# Crystals of space group Fm-3m that contain oxygen: lattice parameter a, band gap and formation energy

The data cover 11 crystals of space group Fm-3m that contain oxygen. Their lattice parameter a, band gap and formation energy were computed in VASP at the OFR2 level. The column with the mean atomic mass comes from the formula alone.

```
crystal    a (Å)  band gap (eV)  mean atomic mass (u)  formation energy (eV/atom)
Ba2HfTiO6   8.12          2.574                 59.70                      -3.413
Ba2ScTaO6   8.21          3.203                 59.66                      -3.345
Ba2TiSnO6   8.10          3.066                 53.72                      -2.824
Sr2TaAlO6   7.78          3.686                 47.92                      -3.190
Ba2ZrTiO6   8.15          2.494                 50.97                      -3.368
Ba2TiNbO6   8.06          0.000                 51.14                      -3.173
Ba2TaAsO6   8.27          2.253                 62.65                      -2.577
Ba2NbAlO6   7.94          3.127                 49.05                      -3.100
Ba2TaAlO6   7.95          3.687                 57.86                      -3.153
Sr2VAlO6    7.58          1.314                 34.92                      -2.978
Sr2NbAlO6   7.77          3.094                 39.11                      -3.135
```

Ba2TaAlO6 has the largest band gap, with 3.687 eV. Ba2TiNbO6 has the smallest, with 0.000 eV. The band gap varies without a clear pattern when the crystals are compared by formation energy.